### Maximum atomic spin moments across crystals that contain manganese

Take 13 crystals that contain manganese. Their maximum atomic spin moments were worked out with HSE06 in the unnamed plane-wave code, and that is what the table shows. The crystal structures were relaxed beforehand with PBEsol, and these calculations start from those structures. The mean atomic mass is just the formula worked out, not something the calculations produce.

```
crystal   structure  max. spin moment of an atom (μB)  mean atomic mass (u)
MnFeF4         Cmmm                              4.22                 31.13
Y2MnNiO6      P-6m2                              3.18                 38.74
Mn2CrS3        C2/m                              3.98                 43.01
MnS          Cmc2_1                              4.11                 43.50
Mn2PCl           Cm                              3.81                 44.08
Mn4N          Pm-3m                              3.90                 46.75
MnFe3          Pmma                              3.58                 55.62
MnGe          P2_13                              3.12                 63.78
MnCrSe2       P-3m1                              4.25                 66.22
MnSn         P6/mmm                              3.51                 86.82
MnHg2S3       I-4m2                              4.17                 92.05
MnPtSe2        Pmma                              4.14                101.99
MnIr         P4/mmm                              3.88                123.58
```

If you run down the column, MnCrSe2 has the largest maximum atomic spin moment at 4.25 μB, and MnGe has the smallest at 3.12 μB. Knowing the mean atomic mass of a crystal here doesn't tell you much about its maximum atomic spin moment, since the two aren't related in any obvious way.